### Crystals that contain titanium, entropy at 298 K, elastic constant C12 and maximum zone-centre phonon frequency without LO shift

The table below lists 11 crystals that contain titanium with their entropy at 298 K, elastic constant C12 and maximum zone-centre phonon frequency without LO shift. All values were calculated with PBEsol in VASP.

| crystal | structure | entropy at 298 K (J/(K·mol of atoms)) | C12 (GPa) | max. phonon at Γ, no LO shift (cm⁻¹) |
|---|---|---|---|---|
| TiGa | P4/mmm | 29.4 | 73.11 | 272.75 |
| TiGaCu2 | Heusler | 33.7 | 139.94 | 249.46 |
| TiTaNbC3 | I4mm | 17.2 | 219.16 | 696.85 |
| PbTiO3 | P4mm | 24.8 | 104.20 | 653.35 |
| TiNbRu2 | Heusler | 32.3 | 207.22 | 215.50 |
| Ba2HfTiO6 | Fm-3m | 23.5 | 100.12 | 789.18 |
| TiAl3 | I4/mmm | 22.4 | 90.05 | 350.18 |
| Ti2Cd | I4/mmm | 32.3 | 31.14 | 274.22 |
| ZrTiN2 | P-6m2 | 15.6 | 153.52 | 679.75 |
| Ti2Ag | I4/mmm | 32.6 | 43.66 | 299.71 |
| ZrTiN2 | R-3m | 17.3 | 143.44 | 551.97 |

Of all crystals here, TiNbRu2 comes out with the lowest maximum zone-centre phonon frequency without LO shift, 215.50 cm⁻¹. At the other end is Ba2HfTiO6, with 789.18 cm⁻¹. The entropy at 298 K and the maximum zone-centre phonon frequency without LO shift tend to move in opposite directions: where the entropy at 298 K is higher, the maximum zone-centre phonon frequency without LO shift is usually lower. PbTiO3 and TiAl3 go against this tendency. With an entropy at 298 K of 24.8 J/(K·mol of atoms), PbTiO3 is above TiAl3 (22.4 J/(K·mol of atoms)), while the maximum zone-centre phonon frequency without LO shift of PbTiO3, 653.35 cm⁻¹, is higher than that of TiAl3, 350.18 cm⁻¹. Ba2HfTiO6 and ZrTiN2 (P-6m2) form a further exception: Ba2HfTiO6 has the higher entropy at 298 K of the two (23.5 J/(K·mol of atoms) against 15.6 J/(K·mol of atoms)), but its maximum zone-centre phonon frequency without LO shift is higher than that of ZrTiN2 (P-6m2) (789.18 cm⁻¹ against 679.75 cm⁻¹).